This memo collects calculated minimum direct gap and effective electron mass for 19 crystals of two elements. The calculations were run with GLLB-SC in GPAW. Before these calculations, the structures were relaxed with r2SCAN+D3(BJ). The mean atomic mass is taken from the formula of each crystal and was not calculated.

```
crystal,structure,mean atomic mass (u),minimum direct gap (eV),electron mass (mₑ)
H2O,P4_2nm,6.00,9.9,0.500
Se5S,P1,71.15,2.0,0.291
H2S,P4_2nm,11.36,7.7,0.841
PF5,P6_3/mmc,20.99,12.8,0.821
SiSe2,Ibam,62.01,3.5,0.709
GaS,P-6m2,50.89,3.0,0.555
SnBr4,P2_1/c,87.67,4.5,0.814
BaO,P4/nmm,76.66,6.7,0.731
SbI3,P6_3,125.62,3.0,0.501
MgCl2,R-3m,31.74,9.5,0.411
HfCl4,P2/c,64.06,6.4,2.469
WS2,P6_3/mmc,82.65,2.2,0.562
CdCl2,R-3m,61.10,6.2,0.435
PCl2,P-1,33.96,4.0,1.394
ZrCl4,P2/c,46.60,6.0,2.791
PI3,P6_3,102.92,3.3,1.209
Te2C,rutile,89.07,1.7,0.617
MoSe2,P6_3/mmc,84.63,1.8,0.590
PbO,P4/nmm,111.60,3.7,0.368
```

Of the crystals in the table, ZrCl4 has the largest effective electron mass, at 2.791 mₑ, and Se5S has the smallest, at 0.291 mₑ. The effective electron mass does not follow the minimum direct gap in any clear way across this set. Splitting the table by whether the crystals contain chlorine gives 5 crystals with a mean effective electron mass of 1.500 mₑ, and a mean of 0.651 mₑ for the rest.